## Crystals of space group Cmmm: volume per atom and density of states near the Fermi level

The calculations used WC in SIESTA and cover 15 crystals of space group Cmmm. For each, the table gives the volume per atom and density of states near the Fermi level.

| crystal | volume per atom (Å³) | DOS within 0.2 eV of the Fermi level (states/eV per atom) |
|---|---|---|
| SrCd2S3 | 25.33 | 0.14 |
| In3Ni2Pd | 18.15 | 0.50 |
| Ta3Nb | 17.75 | 1.42 |
| MgAl3 | 17.69 | 0.37 |
| Au7Pd | 17.03 | 0.31 |
| TaNbAl6 | 15.68 | 0.14 |
| NbSO | 15.28 | 0.53 |
| Mn3Zn4Au | 13.57 | 0.62 |
| Mn3Zn4Ag | 13.49 | 0.64 |
| CoMoSi4 | 12.83 | 0.61 |
| Mn3Zn4Cu | 12.62 | 0.67 |
| Ga3Ni5 | 11.57 | 0.48 |
| ZrTa2WC4 | 11.20 | 0.30 |
| TiNbO4 | 11.06 | 0.55 |
| NbVO4 | 10.82 | 0.57 |

The series Mn3Zn4Cu 0.67 states/eV per atom, Mn3Zn4Ag 0.64 states/eV per atom, Mn3Zn4Au 0.62 states/eV per atom replaces one element by the next one down its group. The density of states near the Fermi level falls with each replacement. In this table, the density of states near the Fermi level and the volume per atom show no clear relation.